The following table gathers calculated values of the maximum atomic spin moment and mean nearest-neighbour distance for 13 crystals that contain nickel. All of them come from r2SCAN calculations carried out in VASP.

| crystal | structure | max. spin moment of an atom (μB) | mean nearest-neighbour distance (Å) |
|---|---|---|---|
| In2NiO4 | I4/mmm | 1.4 | 1.9712 |
| NiAg | WC type | 0.4 | 2.6949 |
| Ni3Au | Cu3Au type | 0.7 | 2.5907 |
| CoNi2Pt12 | I4/m | 2.3 | 2.7102 |
| Fe3CoNiPt | P4mm | 3.2 | 2.4861 |
| Co6NiPt | P-6m2 | 1.9 | 2.4606 |
| NiPt4 | I4/m | 1.0 | 2.7083 |
| Dy2NiIr | Heusler | 4.8 | 2.9252 |
| BaSrNiWO6 | F-43m | 1.7 | 2.1216 |
| FeCoNi | Pmm2 | 2.8 | 2.4341 |
| Fe2Ni | CdI2 type | 2.9 | 2.5049 |
| CsNiF3 | cubic perovskite | 1.7 | 2.2610 |
| Cd5NiO6 | P31m | 1.7 | 2.0768 |

Of the crystals in the table, Dy2NiIr has the largest maximum atomic spin moment, at 4.8 μB, and NiAg the smallest, at 0.4 μB. The maximum atomic spin moment does not follow the mean nearest-neighbour distance in any recognisable way across this set.